## Computed densities for crystals of space group P1

We calculated the densities of 12 crystals of space group P1. The method was PBE, and the runs were done in VASP. One column is different. The mean atomic mass comes from the formula, not from the calculations. Keep in mind that PBE tends to overestimate volumes a little. That makes the densities slightly too low.

| crystal | density (g/cm³) | mean atomic mass (u) |
|---|---|---|
| LiBe | 1.106 | 8 |
| Be6S | 1.816 | 12 |
| SiN2 | 2.607 | 19 |
| Mg8O7 | 3.278 | 20 |
| Zr3SnO8 | 5.932 | 43 |
| Ge9Sn5C6 | 5.880 | 66 |
| BeTe | 4.988 | 68 |
| Al2Ga2TlB5Sb10 | 5.697 | 83 |
| BaS | 3.428 | 85 |
| Cd2S | 5.305 | 86 |
| InAg9Te8Se2 | 7.384 | 113 |
| In | 7.020 | 115 |

Put the density next to the mean atomic mass. Where the density is higher, the mean atomic mass is mostly higher as well. Not every pair follows this. For Zr3SnO8, the density is 5.932 g/cm³, above the 3.428 g/cm³ of BaS. But the mean atomic mass of Zr3SnO8 is 43 u, which is lower than the 85 u of BaS.

BaS has the heavier atoms, yet it is less dense than Zr3SnO8. The reason is that its atoms take up more room. Its volume per atom is 41.02 Å³, against 12.14 Å³ for Zr3SnO8. Density is mean atomic mass over volume per atom. So the extra volume outweighs the extra mass. Group the crystals. The 3 that contain beryllium have a mean density of 2.637 g/cm³. The remaining ones have a mean of 5.170 g/cm³. InAg9Te8Se2 has the highest density here, 7.384 g/cm³. LiBe has the lowest, 1.106 g/cm³.